# Computed formation energy, density and mean nearest-neighbour distance of crystals of three elements

For 19 crystals of three elements, the formation energy, density and mean nearest-neighbour distance were computed with VASP 6.6.1 using PBEsol. The values are collected in the table below.

```
crystal	structure	formation energy (eV/atom)	density (g/cm³)	mean nearest-neighbour distance (Å)
MgIn2Pb	P6_3/mmc	0.0665	6.841	3.088
In4Sn3Pb	I-42m	0.0396	7.834	3.015
ScZrGa2	Pmmm	-0.5940	6.326	2.904
InAgSe2	I4_1/amd	-0.3188	7.266	2.774
ScAuSi	P-6m2	-0.8343	8.662	2.596
BaAl9Ni2	P6/mmm	-0.3842	3.897	2.523
GaIn3P4	Cm	-0.2377	4.655	2.450
NbCo10Mo	R-3	0.0172	9.688	2.441
Fe5Co3Ni2	P4/mmm	0.0229	8.658	2.427
CuInS2	R3m	-0.4509	5.232	2.348
ZrHfC2	C2/m	-0.9804	9.776	2.313
Hf3TiC4	Pm-3m	-0.9587	11.193	2.271
HfTa2C3	Immm	-0.8218	14.098	2.236
Zr3Nb3C4	P3m1	-0.5749	7.030	2.203
Ta4CN	P312	-0.8704	15.538	2.155
Ta3SnO6	P6_3/mcm	-2.2818	9.012	2.139
B6SbP5	P31m	-0.2501	3.799	1.978
MgGe2O5	P-1	-2.0541	5.093	1.823
V2Cd2O7	C2/m	-2.0050	4.715	1.806
```

The largest mean nearest-neighbour distance in the table, 3.088 Å, belongs to MgIn2Pb, whereas V2Cd2O7 has the smallest, 1.806 Å. A higher formation energy generally goes along with a larger mean nearest-neighbour distance in this table. Counter to this trend, the formation energy of B6SbP5 (-0.2501 eV/atom) is higher than that of ScAuSi (-0.8343 eV/atom), and yet the mean nearest-neighbour distance of B6SbP5 (1.978 Å) is smaller than that of ScAuSi (2.596 Å). In the case of Fe5Co3Ni2 and ScZrGa2, the trend fails as well. With 0.0229 eV/atom, the formation energy of Fe5Co3Ni2 is higher than that of ScZrGa2 (-0.5940 eV/atom), whereas the mean nearest-neighbour distance of Fe5Co3Ni2, at 2.427 Å, is smaller than the 2.904 Å of ScZrGa2.